Crystals that contain oxygen: band gaps

For 15 crystals that contain oxygen, band gaps were calculated with LDA using CP2K. The results are listed below. The calculations used structures previously relaxed with PBE. Unlike the other columns, mean atomic mass follows from the formula alone. Some of these crystals exist only on paper. Calculations of this kind cannot show whether all of them can be made.

| crystal | structure | band gap (eV) | mean atomic mass (u) |
|---|---|---|---|
| Cs6IClO2 | P-6m2 | 1.218 | 99 |
| Ag2O | Pn-3m | 0.000 | 77 |
| ScPb2BiO6 | Fm-3m | 1.541 | 76 |
| NiSb2O4 | P4_2/mbc | 0.154 | 52 |
| LaYCr2O6 | P4/mmm | 0.000 | 43 |
| LaAlO3 | cubic perovskite | 3.156 | 43 |
| LaYTi2O6 | P4/mmm | 0.000 | 42 |
| NaYZr2O6 | Amm2 | 3.185 | 39 |
| LaIn3B4O12 | R32 | 2.962 | 36 |
| FeO | NiAs type | 0.000 | 36 |
| MnAsO4 | Cmcm | 0.000 | 32 |
| SiGeO4 | C222_1 | 4.181 | 27 |
| TiVO4 | I-4m2 | 0.000 | 27 |
| TiO2 | P2_1/c | 2.218 | 27 |
| GaHO2 | Pnma | 3.115 | 26 |

The data show no consistent pattern between band gap and mean atomic mass.